We calculated Young's modulus, mean nearest-neighbour distance and transverse speed of sound for 10 crystals of space group P2_1/m with PET-OMat-S, using UPET 0.3.1. The table gives the results.

```json
[
  {"crystal": "MnCoB2", "Young's modulus (GPa)": 378.7, "mean nearest-neighbour distance (Å)": 1.97, "transverse speed of sound (km/s)": 4.6},
  {"crystal": "Nb2CrMoN2", "Young's modulus (GPa)": 354.6, "mean nearest-neighbour distance (Å)": 2.12, "transverse speed of sound (km/s)": 4.1},
  {"crystal": "Hf2VC3", "Young's modulus (GPa)": 415.2, "mean nearest-neighbour distance (Å)": 2.20, "transverse speed of sound (km/s)": 4.0},
  {"crystal": "Co3NiSi2", "Young's modulus (GPa)": 256.9, "mean nearest-neighbour distance (Å)": 2.31, "transverse speed of sound (km/s)": 3.6},
  {"crystal": "Y2TiCuO6", "Young's modulus (GPa)": 172.6, "mean nearest-neighbour distance (Å)": 2.02, "transverse speed of sound (km/s)": 3.5},
  {"crystal": "NbNi6Mo", "Young's modulus (GPa)": 233.6, "mean nearest-neighbour distance (Å)": 2.50, "transverse speed of sound (km/s)": 3.1},
  {"crystal": "Co2NiIr", "Young's modulus (GPa)": 276.5, "mean nearest-neighbour distance (Å)": 2.49, "transverse speed of sound (km/s)": 2.9},
  {"crystal": "Ta4CN", "Young's modulus (GPa)": 276.9, "mean nearest-neighbour distance (Å)": 2.19, "transverse speed of sound (km/s)": 2.6},
  {"crystal": "HfNiSiGe", "Young's modulus (GPa)": 94.8, "mean nearest-neighbour distance (Å)": 2.44, "transverse speed of sound (km/s)": 2.0},
  {"crystal": "K6InAs3", "Young's modulus (GPa)": 11.7, "mean nearest-neighbour distance (Å)": 3.09, "transverse speed of sound (km/s)": 1.3}
]
```

MnCoB2 has the highest transverse speed of sound in the table, 4.6 km/s. The lowest transverse speed of sound, 1.3 km/s, belongs to K6InAs3. In most cases, the transverse speed of sound increases as the Young's modulus does. Ta4CN departs from this. Its Young's modulus is higher than that of Y2TiCuO6 (276.9 GPa against 172.6 GPa), yet its transverse speed of sound is lower (2.6 km/s against 3.5 km/s).